The gap between filled and empty levels, outward shift of the neighbours and maximum shift of a host atom in this table rest on calculations with PBEsol in the unnamed code and cover 9 point defects in crystals that contain oxygen.

```
crystal   crystal structure                                             defect  gap between filled and empty levels (eV)  mean outward shift of neighbours (Å)  max. shift of a host atom (Å)
Li6PBrO5              F-43m                       Br vacancy, cell of 51 atoms                                     0.838                                  0.00                            0.0
WMoO6                P4/nmm                 W-on-Mo antisite, cell of 32 atoms                                     0.167                                  0.01                            0.0
Mg3Zn2O5             I4/mmm  Zn-on-Mg antisite (site 2 of 2), cell of 50 atoms                                     2.082                                  0.02                            0.0
WO3               ReO3 type                        W vacancy, cell of 31 atoms                                     0.000                                  0.03                            0.0
Cu2PdO4              I4_1/a                Pd-on-Cu antisite, cell of 28 atoms                                     0.000                                  0.10                            0.1
SnO2                   Pbca          O vacancy (site 2 of 2), cell of 47 atoms                                     0.505                                 -0.03                            0.2
CdSO4                Pmn2_1                 S-on-Cd antisite, cell of 24 atoms                                     0.380                                 -0.03                            0.3
SiO2                   Ima2          O vacancy (site 3 of 3), cell of 35 atoms                                     5.318                                 -0.34                            0.3
YGaO3                   R32                 Ga-on-Y antisite, cell of 40 atoms                                     2.871                                 -0.18                            0.4
```

The outward shift of the neighbours ranges from -0.34 Å for the O vacancy in SiO2 to 0.10 Å for the Pd-on-Cu antisite in Cu2PdO4. As a rule, the gap between filled and empty levels is smaller where the outward shift of the neighbours is larger, with some exceptions. The Zn-on-Mg antisite in Mg3Zn2O5 runs against this trend. Its outward shift of the neighbours is larger than that of the S-on-Cd antisite in CdSO4 (0.02 Å against -0.03 Å), yet its gap between filled and empty levels is larger (2.082 eV against 0.380 eV).